For 8 crystals of space group P3m1, we calculated the formation energy and net spin moment per atom with PBE, running VASP 6.6.1. Here is what came out. We did not calculate the mean atomic mass. It is simply worked out from the formula.

```
crystal,formation energy (eV/atom),net moment per atom (μB),mean atomic mass (u)
MnCo6Ni5,0.0107,1.12,58.5
TiMnBiAs,-0.2268,0.88,96.7
NiAg2Pt,0.0774,0.21,117.4
Al7Co2Ni2Cu4,-0.1468,0.23,45.2
Al7Co4Ag3,-0.0654,0.23,53.4
Ti2Mo2CN3,-0.7380,0.15,42.7
VMoN2,-0.7749,0.05,43.7
ZnCoTe2,-0.0795,0.51,94.9
```

Of the crystals in the table, NiAg2Pt has the highest formation energy, at 0.0774 eV/atom, and VMoN2 the lowest, at -0.7749 eV/atom. As a rough rule here, the higher the formation energy, the higher the mean atomic mass. Compare Al7Co4Ag3 with TiMnBiAs. The formation energy is higher for Al7Co4Ag3 (-0.0654 eV/atom against -0.2268 eV/atom), but the mean atomic mass of Al7Co4Ag3 is lower (53.4 u against 96.7 u). The mean formation energy is -0.0196 eV/atom among the 3 crystals that contain nickel and -0.3769 eV/atom among those that don't.